Elastic constant C13 and mean nearest-neighbour distance for a set of crystals of four elements

The table below lists the elastic constant C13 and mean nearest-neighbour distance of 12 crystals of four elements, all calculated with MACE-MPA-0 in MACE.

```
crystal              C13 (GPa)  mean nearest-neighbour distance (Å)
La2MoSbSe2 (P-4m2)       43.92                                 2.95
LaGdGe2Sn2 (I-4m2)       46.13                                 2.86
Hf12CoAgBi4 (P-62m)      86.92                                 2.83
InAgSO (R3m)             48.85                                 2.48
Al3Ga2As3P2 (R3m)        46.44                                 2.43
ZrVSiN (R3m)            112.74                                 2.24
CsYHf2O6 (P4/mmm)        95.17                                 2.22
RbAlCuN2 (P-4m2)         23.43                                 2.19
Ti2NbMoN4 (P4/mmm)      119.97                                 2.11
Y2GaTlO6 (R3)            96.37                                 2.11
BaHfAl2O6 (P4/mmm)      106.63                                 2.02
LaAl2BiO6 (P-3m1)       140.20                                 1.98
```

Broadly speaking, the elastic constant C13 falls as the mean nearest-neighbour distance rises, though there are some exceptions. One exception concerns Hf12CoAgBi4 and RbAlCuN2. The mean nearest-neighbour distance is larger for Hf12CoAgBi4 (2.83 Å) than for RbAlCuN2 (2.19 Å), while the elastic constant C13 of Hf12CoAgBi4, at 86.92 GPa, is higher than that of RbAlCuN2, at 23.43 GPa. La2MoSbSe2 comes out with the largest mean nearest-neighbour distance in the table, 2.95 Å, whilst LaAl2BiO6 has the smallest mean nearest-neighbour distance, 1.98 Å.